For 9 films that contain zinc I computed the net spin moment per atom and density of states near the Fermi level with PBEsol. The calculations were carried out in GPAW 26.7.0, and the table summarizes the results.

| crystal | crystal structure | film | net moment per atom (μB) | DOS within 0.2 eV of the Fermi level (states/eV per atom) |
|---|---|---|---|---|
| ZnCrTe2(11-20) | R-3m | 3.9 Å | 1.00 | 0.40 |
| MgZn2CuO4(010) | – | 11 Å, Cu at the surface | 0.08 | 0.31 |
| MnZn2Au(110) | P4/mmm | 5.9 Å | 0.80 | 0.64 |
| Zn2NiO3(110) | – | 9 Å, Ni at the surface | 0.33 | 0.31 |
| NbZn2Fe(110) | P4/mmm | 5.8 Å | 0.59 | 0.79 |
| TiZnFe2Sb2(110) | – | 8 Å, Zn at the surface | 0.17 | 0.92 |
| MnZn(110) | CsCl type | 6.2 Å | 1.66 | 0.86 |
| Ti2ZnAl(110) | – | 9 Å, Al at the surface | 0.12 | 0.97 |
| Mn3Zn2Te5(110) | – | 10 Å, Zn at the surface | 1.25 | 0.49 |

Across this set, the density of states near the Fermi level does not follow the net spin moment per atom in any clear way. The net spin moment per atom ranges from 0.08 μB for MgZn2CuO4(010) to 1.66 μB for MnZn(110). Splitting the table, the 3 crystals that contain manganese average 1.24 μB in net spin moment per atom, while the others average 0.38 μB.